**Calculated volume per atom and formation energy of crystals of space group C2/m**

The table lists the volume per atom and formation energy of 14 crystals of space group C2/m, as calculated with SevenNet-l3i5+D3(BJ) in SevenNet. The values of mean atomic mass were obtained from the formula, not from the calculations.

```
crystal      volume per atom (Å³)  formation energy (eV/atom)  mean atomic mass (u)
In2Si2O7                   12.211                     -2.3141                    36
ScAlCu2O4                  11.345                     -2.1940                    33
CdSiO3                     12.065                     -2.0551                    38
Ga2O3                      10.757                     -1.9234                    37
Na2CO3                     11.360                     -1.8158                    18
ZrHf2S6                    21.793                     -1.6772                    71
Li2LuBiS4                  19.601                     -1.4319                    66
YAlN2                      11.718                     -1.4159                    36
Mg3Bi2S2Cl8                24.554                     -1.2848                    56
WMoS4                      17.430                     -0.9938                    68
ScInN2                     12.016                     -0.9555                    47
Ga3SeS2                    22.575                     -0.6734                    59
Sn3Se2S4                   23.875                     -0.4793                    71
Sb4Te3Se3                  28.749                     -0.2073                   111
```

Crystals with a higher mean atomic mass tend to have a higher formation energy as well. Against the trend, a higher mean atomic mass is found for ZrHf2S6 than for ScInN2 (71 u and 47 u), whereas the formation energy of ZrHf2S6 is lower: -1.6772 eV/atom, compared with -0.9555 eV/atom.

Averaged over the 3 crystals that contain selenium, the formation energy is -0.4533 eV/atom, while the remaining crystals average -1.6420 eV/atom. The highest formation energy in the table is found for Sb4Te3Se3 (-0.2073 eV/atom), the lowest for In2Si2O7 (-2.3141 eV/atom). These calculations do not establish that all of the crystals can be made. Some of them exist only on paper.